# Calculated longitudinal speed of sound, maximum zone-centre phonon frequency without LO shift and minimum optical phonon frequency for crystals of two elements

Unnamed-code calculations with r2SCAN+SOC gave the longitudinal speed of sound, maximum zone-centre phonon frequency without LO shift and minimum optical phonon frequency of the 6 crystals of two elements set out in the table.

```
crystal,longitudinal speed of sound (km/s),"max. phonon at Γ, no LO shift (cm⁻¹)",min. optical phonon at Γ (cm⁻¹)
CuAg (Pmmn),4.09,199.65,70
CdS (wurtzite),4.19,295.45,42
CdSe (wurtzite),3.60,184.02,34
Al2Mo (P6/mmm),6.97,426.11,-60
CdTe (wurtzite),3.20,141.80,28
NbZn2 (cubic Laves),5.82,329.39,107
```

Longitudinal speed of sound and maximum zone-centre phonon frequency without LO shift put the crystals in one and the same order. The 3 crystals that contain cadmium have a mean longitudinal speed of sound of 3.66 km/s, against 5.63 km/s for the others. In the table below, any negative phonon frequency is an imaginary one. Where one appears, the structure is not stable as it stands.